The table below holds the ionisation energy, band gap and electron affinity of 7 films that contain oxygen. All values were calculated with vdW-DF in SIESTA. Before these calculations, the structures were relaxed with r2SCAN.

| crystal | crystal structure | film | ionisation energy (eV) | band gap (eV) | electron affinity (eV) |
|---|---|---|---|---|---|
| GeO2(001) | P4_12_12 | 10.8 Å | 8.0 | 2.306 | 5.72 |
| ScInO3(11-20) | R3c | 8.1 Å | 6.6 | 2.095 | 4.47 |
| YAsO4(001) | I4_1/a | 11.1 Å | 7.2 | 3.893 | 3.35 |
| Cu2O(311) | Pn-3m | 6.4 Å | 4.8 | 0.658 | 4.12 |
| GeSnO4(010) | Cmmm | 6.6 Å | 7.7 | 1.397 | 6.31 |
| NbVO4(100) | P-42_1m | 7.0 Å | 5.2 | 0.243 | 4.94 |
| Ta2O5(010) | Cmmm | 13.0 Å | 5.6 | 0.954 | 4.61 |

Where the ionisation energy is higher, the band gap is mostly larger too. An exception is GeO2(001): its ionisation energy is higher than that of YAsO4(001) (8.0 eV against 7.2 eV), yet its band gap is smaller (2.306 eV against 3.893 eV). At the extremes of ionisation energy stand GeO2(001) with 8.0 eV and Cu2O(311) with 4.8 eV.